Maximum shift of a host atom and outward shift of the neighbours of germanium vacancies: calculated values

For 14 germanium vacancies, the maximum shift of a host atom and outward shift of the neighbours were computed at the PET-OMat-S level with UPET 0.3.1. The values are given in the table.

```json
[
  {"crystal": "Si3GeC2", "crystal structure": "P3m1", "defect": "Ge vacancy, cell of 23 atoms", "max. shift of a host atom (Å)": 2.25, "mean outward shift of neighbours (Å)": -0.10},
  {"crystal": "GeSn", "crystal structure": "P3m1", "defect": "Ge vacancy (site 2 of 3), cell of 23 atoms", "max. shift of a host atom (Å)": 1.98, "mean outward shift of neighbours (Å)": -0.53},
  {"crystal": "GeSnS4", "crystal structure": "–", "defect": "Ge vacancy, sheet, cell of 23 atoms", "max. shift of a host atom (Å)": 0.91, "mean outward shift of neighbours (Å)": -0.13},
  {"crystal": "SiGe6Sn5", "crystal structure": "P31m", "defect": "Ge vacancy (site 3 of 3), cell of 35 atoms", "max. shift of a host atom (Å)": 0.50, "mean outward shift of neighbours (Å)": -0.29},
  {"crystal": "Ge3Sn", "crystal structure": "P3m1", "defect": "Ge vacancy (site 2 of 9), cell of 35 atoms", "max. shift of a host atom (Å)": 0.47, "mean outward shift of neighbours (Å)": -0.35},
  {"crystal": "SiGe11", "crystal structure": "Cm", "defect": "Ge vacancy (site 2 of 11), cell of 23 atoms", "max. shift of a host atom (Å)": 0.42, "mean outward shift of neighbours (Å)": -0.17},
  {"crystal": "Si7Ge5", "crystal structure": "Cm", "defect": "Ge vacancy (site 4 of 5), cell of 23 atoms", "max. shift of a host atom (Å)": 0.36, "mean outward shift of neighbours (Å)": -0.13},
  {"crystal": "Si3Ge7", "crystal structure": "R3m", "defect": "Ge vacancy (site 3 of 7), cell of 29 atoms", "max. shift of a host atom (Å)": 0.35, "mean outward shift of neighbours (Å)": -0.30},
  {"crystal": "Si4GeC3", "crystal structure": "P-4m2", "defect": "Ge vacancy, cell of 31 atoms", "max. shift of a host atom (Å)": 0.34, "mean outward shift of neighbours (Å)": -0.26},
  {"crystal": "SiGe", "crystal structure": "zinc blende", "defect": "Ge vacancy, cell of 31 atoms", "max. shift of a host atom (Å)": 0.33, "mean outward shift of neighbours (Å)": -0.33},
  {"crystal": "SiGe7", "crystal structure": "P-43m", "defect": "Ge vacancy (next to 4 Ge), cell of 31 atoms", "max. shift of a host atom (Å)": 0.33, "mean outward shift of neighbours (Å)": -0.32},
  {"crystal": "SiGe5", "crystal structure": "C222_1", "defect": "Ge vacancy (site 2 of 4), cell of 23 atoms", "max. shift of a host atom (Å)": 0.33, "mean outward shift of neighbours (Å)": -0.21},
  {"crystal": "SiGe7Sn2", "crystal structure": "R3m", "defect": "Ge vacancy (site 6 of 7), cell of 29 atoms", "max. shift of a host atom (Å)": 0.28, "mean outward shift of neighbours (Å)": -0.20},
  {"crystal": "Si5Ge7", "crystal structure": "P3m1", "defect": "Ge vacancy (site 4 of 7), cell of 47 atoms", "max. shift of a host atom (Å)": 0.17, "mean outward shift of neighbours (Å)": -0.16}
]
```

Within this set of crystals, the outward shift of the neighbours showed no clear dependence on the maximum shift of a host atom. The outward shift of the neighbours ranged from −0.53 Å for the Ge vacancy in GeSn to −0.10 Å for the Ge vacancy in Si3GeC2.